Here are 7 crystals of space group I4/mmm that contain oxygen with their elastic constant C11, elastic constant C12 and volume per atom, all calculated with WC in SIESTA.

\begin{tabular}{lrrr}
\hline
crystal & C11 (GPa) & C12 (GPa) & volume per atom (Å³) \\
\hline
Sr2TiO4 & 271.2 & 67.3 & 13.474 \\
Ti2N2O & 218.0 & 187.7 & 14.063 \\
Zr2N2O & 187.8 & 134.2 & 17.687 \\
Y2AuO4 & 364.5 & 181.5 & 13.412 \\
Mg3Pb2As2O2 & 138.2 & 63.9 & 18.644 \\
TiPb2O4 & 240.8 & 90.4 & 13.965 \\
Mg3Sn2As2O2 & 135.9 & 66.8 & 18.018 \\
\hline
\end{tabular}

I see a tendency for the volume per atom to be smaller in crystals whose elastic constant C11 is higher. Mg3Pb2As2O2 and Mg3Sn2As2O2 go against this: Mg3Pb2As2O2 has the higher elastic constant C11 (138.2 GPa against 135.9 GPa), yet its volume per atom is larger, 18.644 Å³ against 18.018 Å³. Of all the crystals here, Mg3Pb2As2O2 comes out with the largest volume per atom (18.644 Å³), while Y2AuO4 has the smallest (13.412 Å³). The crystals that contain titanium (3 of them) have a mean volume per atom of 13.834 Å³, the others one of 16.940 Å³.